## Computed values for films with (100) faces: density of states near the Fermi level and work function

This table collects the calculated density of states near the Fermi level and work function of 11 films with (100) faces. All values come from PBEsol calculations carried out in CP2K. The structures used had previously been relaxed with r2SCAN.

```
crystal          crystal structure    film  DOS within 0.2 eV of the Fermi level (states/eV per atom)  work function (eV)
Zr2HfTi3N6(100)               C2/m  14.0 Å                                                      0.444                 2.8
NbO2(100)                     C2/m  12.2 Å                                                      0.401                 2.9
Ti3Al2Ga(100)                 C2/m   4.2 Å                                                      1.756                 3.9
SrCu2Sb2(100)               P4/nmm   9.1 Å                                                      0.432                 4.0
Hf2Al3(100)                   Fdd2   7.1 Å                                                      0.780                 4.0
LaRhGe3(100)                  I4mm   4.4 Å                                                      0.698                 4.2
YNi2B2C(100)                I4/mmm   7.0 Å                                                      0.496                 4.2
Ta6Nb(100)                    C2/m  10.3 Å                                                      1.292                 4.3
NiPdGe2(100)                Pmn2_1   7.0 Å                                                      0.445                 4.6
RuB2(100)                     Pmmn   7.1 Å                                                      0.306                 5.0
TiRuO4(100)                P-42_1m   4.6 Å                                                      1.097                 6.1
```

In this table the work function and the density of states near the Fermi level show no clear relation. Taking the 3 crystals that contain titanium separately gives a mean density of states near the Fermi level of 1.099 states/eV per atom, while the remaining crystals average 0.606 states/eV per atom. The density of states near the Fermi level ranges from 0.306 states/eV per atom for RuB2(100) to 1.756 states/eV per atom for Ti3Al2Ga(100).